The band gap and maximum atomic spin moment in this table belong to 9 crystals of three elements and result from calculations with HSE06 in VASP. Before these calculations, another method, PBE, relaxed the structures. You do not need a calculation for the mean atomic mass, since the formula already gives it.

| crystal | structure | mean atomic mass (u) | band gap (eV) | max. spin moment of an atom (μB) |
|---|---|---|---|---|
| GdAlO3 | R-3c | 46.45 | 6.430 | 6.851 |
| MnPbO3 | P6_3/mmc | 62.03 | 2.689 | 2.978 |
| MnZnTe2 | Cm | 93.88 | 2.171 | 4.434 |
| NaCrSe2 | C2/m | 58.23 | 1.342 | 3.177 |
| VPbO3 | cubic perovskite | 61.23 | 0.000 | 1.156 |
| CaCoO2 | P4/mmm | 32.75 | 0.000 | 2.422 |
| RuPbO3 | cubic perovskite | 71.25 | 0.000 | 1.359 |
| Mn3IrN | P-4m2 | 74.21 | 0.000 | 3.748 |
| PrSbTe | P4/nmm | 130.09 | 0.000 | 1.907 |

Sort the table by maximum atomic spin moment, and the band gap mostly increases along with it. Mn3IrN and MnPbO3 go against the tendency. The maximum atomic spin moment of Mn3IrN is larger (3.748 μB, compared with 2.978 μB), and still its band gap is smaller: 0.000 eV compared with 2.689 eV. Split the table into the 3 crystals that contain lead and the rest. The mean maximum atomic spin moment is 1.831 μB in the first group and 3.756 μB in the second.